Density of states near the Fermi level, defect formation energy and maximum shift of a host atom in a set of point defects in crystals that contain zirconium

What follows is a table of 9 point defects in crystals that contain zirconium with their density of states near the Fermi level, defect formation energy and maximum shift of a host atom. None of the values is measured. All were calculated at the PBE level using VASP.

```
crystal  crystal structure                               defect  DOS within 0.4 eV of the Fermi level (states/eV per atom)  defect formation energy (eV)  max. shift of a host atom (Å)
Zr2Ni               I4/mcm  Zr-on-Ni antisite, cell of 24 atoms                                                        1.2                          2.74                          0.134
Zr                     hcp    Zr interstitial, cell of 37 atoms                                                        1.1                          3.31                          0.424
ZrNi2          cubic Laves  Ni-on-Zr antisite, cell of 24 atoms                                                        0.9                         -1.72                          0.351
ZrFe2          cubic Laves  Fe-on-Zr antisite, cell of 24 atoms                                                        0.9                          0.11                          0.131
ZrTiN               Pmn2_1  Ti-on-Zr antisite, cell of 24 atoms                                                        0.6                         -0.02                          0.094
Zr2AlN            P6_3/mmc         Al vacancy, cell of 31 atoms                                                        0.5                          2.97                          0.074
ZrTaB2                R-3m  Zr-on-Ta antisite, cell of 28 atoms                                                        0.4                          0.71                          0.061
Zr2HfN3             I4/mmm  Hf-on-Zr antisite, cell of 30 atoms                                                        0.3                          0.00                          0.046
Zr4C3N               Pm-3m          C vacancy, cell of 31 atoms                                                        0.2                          1.20                          0.091
```

Of all the crystals listed, the Zr-on-Ni antisite in Zr2Ni has the highest density of states near the Fermi level (1.2 states/eV per atom) and the C vacancy in Zr4C3N the lowest (0.2 states/eV per atom). As a rule, though not a strict one, the crystals with a higher density of states near the Fermi level are also those with a larger maximum shift of a host atom. One exception is the Zr-on-Ta antisite in ZrTaB2 compared with the C vacancy in Zr4C3N. Although the density of states near the Fermi level of the Zr-on-Ta antisite in ZrTaB2 is higher, at 0.4 states/eV per atom against 0.2 states/eV per atom, its maximum shift of a host atom of 0.061 Å is smaller than the 0.091 Å of the C vacancy in Zr4C3N. If we separate out the 4 crystals that contain nitrogen, their mean density of states near the Fermi level is 0.4 states/eV per atom, against 0.9 states/eV per atom for the rest. The defects are neutral, and their energies refer to atoms exchanged with the pure elements.